## Transverse speed of sound, density, band gap and shear modulus for a set of crystals that contain calcium

I ran rev-vdW-DF2 calculations in CP2K 2026.2 for 7 crystals that contain calcium, and the table below gives the transverse speed of sound, density, band gap and shear modulus that came out of them.

| crystal | structure | transverse speed of sound (km/s) | density (g/cm³) | band gap (eV) | shear modulus (GPa) |
|---|---|---|---|---|---|
| Rb2Ca2BrCl5 | Cmmm | 2.29 | 2.662 | 4.532 | 14.01 |
| CaO | rock salt | 4.88 | 3.325 | 3.669 | 79.07 |
| CaTe | rock salt | 2.43 | 4.333 | 1.468 | 25.58 |
| CaGeO3 | cubic perovskite | 4.91 | 4.903 | 0.201 | 118.21 |
| CaAl2 | cubic Laves | 4.09 | 2.436 | 0.000 | 40.70 |
| SrCaAsCl | Pmmm | 2.82 | 3.446 | 0.000 | 27.35 |
| CaHfAs2 | R-3m | 2.75 | 6.708 | 0.000 | 50.74 |

CaGeO3 comes out with the highest transverse speed of sound in the table (4.91 km/s), and Rb2Ca2BrCl5 with the lowest transverse speed of sound (2.29 km/s). The shear modulus and the transverse speed of sound broadly go together here, so that a higher shear modulus usually comes with a higher transverse speed of sound. CaHfAs2 and CaAl2 go against the trend. With a shear modulus of 50.74 GPa, CaHfAs2 lies above CaAl2 at 40.70 GPa, while its transverse speed of sound is lower, at 2.75 km/s against 4.09 km/s.